Table contents: longitudinal speed of sound, Poisson's ratio and minimum optical phonon frequency of 15 crystals of space group Cmcm, from PET-OMat-S calculations performed with UPET. Unlike the other columns, the mean atomic mass follows from the chemical formula rather than from calculation.

\begin{tabular}{lrrrr}
\hline
crystal & longitudinal speed of sound (km/s) & Poisson's ratio & min. optical phonon at Γ (cm⁻¹) & mean atomic mass (u) \\
\hline
WSiGe & 5.85 & 0.2073 & 123.6 & 94.9 \\
K4As3 & 3.36 & 0.2356 & 36.9 & 54.5 \\
FeAsO4 & 5.90 & 0.2446 & 127.3 & 32.5 \\
K2PdAs2 & 2.94 & 0.2541 & 46.3 & 66.9 \\
K4Bi3 & 2.31 & 0.2543 & 18.3 & 111.9 \\
NbV2C & 7.77 & 0.2659 & 164.2 & 51.7 \\
FeCo6Pt & 5.05 & 0.2831 & 98.3 & 75.6 \\
Fe3GeN & 5.19 & 0.2954 & 109.0 & 50.8 \\
FeNi6Pt & 5.32 & 0.2986 & 96.4 & 75.4 \\
TiHS2 & 6.10 & 0.3067 & -702.2 & 28.2 \\
Na9Pb4 & 2.39 & 0.3070 & 12.2 & 79.7 \\
Nb3GeN & 6.20 & 0.3144 & 110.2 & 73.1 \\
Zr3VN & 5.37 & 0.3152 & 85.7 & 67.7 \\
FePd6Pt & 4.07 & 0.3173 & 60.9 & 111.2 \\
Na2PdAs2 & 2.98 & 0.3211 & 36.7 & 60.4 \\
\hline
\end{tabular}

The longitudinal speed of sound of NbV2C, 7.77 km/s, is the maximum of the set. The minimum, 2.31 km/s, belongs to K4Bi3. Crystals with a higher longitudinal speed of sound tend to have a higher minimum optical phonon frequency. Compared with FeCo6Pt, TiHS2 has a higher longitudinal speed of sound (6.10 km/s against 5.05 km/s), while its minimum optical phonon frequency is lower (-702.2 cm⁻¹ against 98.3 cm⁻¹). The longitudinal speed of sound averages 2.87 km/s over the 3 entries that contain potassium and 5.18 km/s over all other entries. Longitudinal speed of sound is almost the same for TiHS2 and Nb3GeN (6.10 km/s, 6.20 km/s), whereas their minimum optical phonon frequency values are -702.2 cm⁻¹ and 110.2 cm⁻¹.

Phonon frequencies with a negative sign correspond to imaginary modes and mark the structure as unstable in its present form.